## Films that contain zirconium: mean nearest-neighbour distance and surface energy

For 12 films that contain zirconium, mean nearest-neighbour distance and surface energy were calculated with MACE at the MACE-MPA-0 level, and the results are collected below.

```
crystal          crystal structure    film  mean nearest-neighbour distance (Å)  surface energy (J/m²)
ZrGeSb(101)                 P4/nmm  10.4 Å                               2.8109                   1.05
SrZrO2(11-20)                  R3m   5.4 Å                               2.1215                   0.46
Zr2TiN3(10-10)               P-3m1   8.3 Å                               2.1063                   2.43
CaZrSi2(010)                  Amm2   6.1 Å                               2.6392                   1.37
ZrHfNbN3(11-20)               P3m1   8.0 Å                               2.1630                   2.17
ZrHfSi2(100)                P2_1/m  15.9 Å                               2.5944                   1.90
ZrN(001)                 rock salt   6.8 Å                               2.2597                   1.42
ZrHfN2(11-20)                P-6m2   9.5 Å                               2.1964                   2.17
Zr3Hf(0001)               P6_3/mmc   5.1 Å                               3.0177                   1.40
Zr3Al(111)              Cu3Au type   7.6 Å                               2.9905                   1.54
ZrNbN2(11-20)                P-6m2   6.1 Å                               2.1352                   2.07
ZrSiN2O(010)                    Cc  11.5 Å                               1.7293                   1.28
```

No clear connection between surface energy and mean nearest-neighbour distance appears in these results. The surface energy of ZrN(001) (1.42 J/m²) is close to that of Zr3Hf(0001) (1.40 J/m²), but the mean nearest-neighbour distance is not: 2.2597 Å compared with 3.0177 Å.